Density of states near the Fermi level and defect formation energy of point defects in crystals that contain hafnium, calculated values

Calculated values of the density of states near the Fermi level and defect formation energy are reported here for 14 point defects in crystals that contain hafnium. All calculations used PBE as implemented in VASP 6.6.1.

```
crystal    crystal structure                                                                                                defect  DOS within 0.4 eV of the Fermi level (states/eV per atom)  defect formation energy (eV)
Zr6HfC2N5                 Cm                                                            Zr vacancy (site 5 of 6), cell of 27 atoms                                                      0.218                         4.206
HfTiSi4                 P2/c                                                                          Ti vacancy, cell of 23 atoms                                                      0.431                         3.989
Hf2InC              P6_3/mmc                                                                           C vacancy, cell of 31 atoms                                                      0.348                         3.438
HfTiN2                P4/mmm                                                   N vacancy (next to 4 Hf and 2 Ti), cell of 31 atoms                                                      0.437                         3.297
HfTi6N7                 C2/m                                                            Ti vacancy (site 2 of 3), cell of 27 atoms                                                      0.350                         3.133
Hf4Al2CN               P-3m1                                                                          Al vacancy, cell of 31 atoms                                                      0.429                         3.044
HfW5N6                 P-31m                                                                      H interstitial, cell of 37 atoms                                                      0.406                         1.833
ZrHf2CN2              I4/mmm                                                                           C vacancy, cell of 29 atoms                                                      0.296                         1.687
Hf2CdAg                 P4mm  Ag-on-Hf antisite (next to 4 Ag and 8 Hf), −1.5% biaxial strain in the (001) plane, cell of 32 atoms                                                      0.512                         0.826
Hf6AlSiC4              P-6m2                                                                     Si interstitial, cell of 37 atoms                                                      0.253                         0.080
Zr4Hf3Sn                Pmm2                                     Hf-on-Zr antisite (next to 5 Hf, 1 Sn and 6 Zr), cell of 32 atoms                                                      1.038                         0.019
Hf2Al4C5                R-3m                                                                      O interstitial, cell of 34 atoms                                                      0.142                        -0.748
HfTa3C4                 R-3m                                                     Hf-on-Ta antisite (site 1 of 2), cell of 32 atoms                                                      0.284                        -0.761
HfPtBi                  I4mm                                                                   Pt-on-Bi antisite, cell of 27 atoms                                                      0.434                        -0.917
```

The density of states near the Fermi level and the defect formation energy of these crystals do not appear to be related in any systematic way.

The defects considered are neutral. Their energies are given for exchange of atoms with the pure elements.